Each row of the table corresponds to one of 7 point defects in crystals that contain gallium and gives its change in volume per atom, distance to the site's neighbours and density of states near the Fermi level. The values were calculated with PBEsol using VASP.

```
crystal  crystal structure                                             defect  change in volume (%)  mean distance to neighbours (Å)  DOS within 0.4 eV of the Fermi level (states/eV per atom)
AlGaPN                Pmm2                                            12.5% O                  −2.7                            2.288                                                        0.1
AlGaAu                R-3m                         Pt-doped, cell of 24 atoms                  −0.7                            2.548                                                        0.3
TaGaP                P-62m                                           16.7% As                   2.0                            2.669                                                        0.5
LaGa2                 Cmmm   25% Y, −2.4% biaxial strain in the (11-20) plane                  −1.2                            3.232                                                        0.6
Ga2Cu               P4/mmm                         Zn-doped, cell of 24 atoms                   1.5                            2.689                                                        0.3
GaRu                P4/mmm  12.5% In, −1.5% biaxial strain in the (001) plane                   2.2                            2.674                                                        0.8
Cr3Ga                Pm-3n                                             25% Hg                   3.8                            2.646                                                        0.8
```

Looking at the change in volume per atom and the density of states near the Fermi level side by side, the two tend to increase together: a larger change in volume per atom mostly comes with a higher density of states near the Fermi level. Set against LaGa2 with 25% Y, Zn-doped Ga2Cu breaks the pattern: with 1.5 % its change in volume per atom is larger than the −1.2 % of LaGa2 with 25% Y, but with 0.3 states/eV per atom its density of states near the Fermi level is lower than the 0.6 states/eV per atom of LaGa2 with 25% Y.